## Computed elastic constant C33, basal-plane lattice thermal conductivity at 300 K, elastic constant C44 and elastic constant C13 of selected crystals of three elements

The following values of the elastic constant C33, basal-plane lattice thermal conductivity at 300 K, elastic constant C44 and elastic constant C13 refer to 7 crystals of three elements and were obtained from PET-OMat-S calculations performed with UPET 0.3.1.

```
crystal           C33 (GPa)  basal-plane lattice thermal conductivity at 300 K (W/(m K))  C44 (GPa)  C13 (GPa)
GaAlN2 (R-3m)        520.86                                                           14        127         59
Al2GaN3 (I4/mmm)     377.68                                                           23        242        183
SrCN2 (R-3m)         375.46                                                            7          0         71
ScInN2 (P-4m2)       161.91                                                           64         57        103
Na6SeS2 (I4/mmm)      46.17                                                            3         14         14
CsMg4P3 (P4/mmm)      41.03                                                            4          8         10
RbLiSe (P4/nmm)       30.18                                                            2         12         14
```

Of all entries, the elastic constant C13 is highest for Al2GaN3 and lowest for CsMg4P3, the values being 183 GPa and 10 GPa respectively. For most pairs of crystals in the table, the one with the higher basal-plane lattice thermal conductivity at 300 K also has the higher elastic constant C13. One departure from this pattern concerns CsMg4P3 and RbLiSe. The basal-plane lattice thermal conductivity at 300 K of CsMg4P3 is higher (4 W/(m K) against 2 W/(m K)), while its elastic constant C13 is lower (10 GPa against 14 GPa). A mean elastic constant C13 of 104 GPa is found for the 4 entries that contain nitrogen, compared with 13 GPa for the rest of the table.